Point defects in crystals that contain tin, outward shift of the neighbours, defect formation energy and density of states near the Fermi level

For 7 point defects in crystals that contain tin we now have outward shift of the neighbours, defect formation energy and density of states near the Fermi level, calculated at the PBEsol level in the unnamed plane-wave code. They are all in the table.

\begin{tabular}{lrrrrr}
\hline
crystal & crystal structure & defect & mean outward shift of neighbours (Å) & defect formation energy (eV) & DOS within 0.4 eV of the Fermi level (states/eV per atom) \\
\hline
SiGeSn & P3m1 & Sn vacancy (next to 4 Ge), cell of 23 atoms & -0.62 & 2.1 & 0.33 \\
Pd9Sn2Bi & P4/mmm & Sn-on-Pd antisite (site 3 of 4), cell of 24 atoms & 0.00 & 1.8 & 0.53 \\
Si2GeSn & P3m1 & Si-on-Ge antisite, cell of 36 atoms & -0.04 & 0.0 & 0.09 \\
In5Sn & R32 & Sn-on-In antisite (next to 10 In and 2 Sn), +2\% biaxial strain in the (0001) plane, cell of 24 atoms & 0.00 & 0.0 & 0.48 \\
SiGe2Sn & R3m & Ge-on-Sn antisite (site 2 of 2), cell of 32 atoms & -0.12 & -0.2 & 0.09 \\
Mg3Sn & P6\_3/mmc & Sn-on-Mg antisite, cell of 24 atoms & 0.03 & -0.2 & 0.40 \\
Si2GeSnC2 & I-4m2 & Ge vacancy, cell of 29 atoms & -0.30 & -1.1 & 0.03 \\
\hline
\end{tabular}

In most cases the crystal with the higher density of states near the Fermi level also has the larger outward shift of the neighbours. The Sn vacancy in SiGeSn and the Si-on-Ge antisite in Si2GeSn don't fit this. The density of states near the Fermi level of the Sn vacancy in SiGeSn is higher (0.33 states/eV per atom vs. 0.09 states/eV per atom), but its outward shift of the neighbours of −0.62 Å is smaller than the −0.04 Å of the Si-on-Ge antisite in Si2GeSn. We treat the defects as neutral and give their energies for exchange of atoms with the pure elements.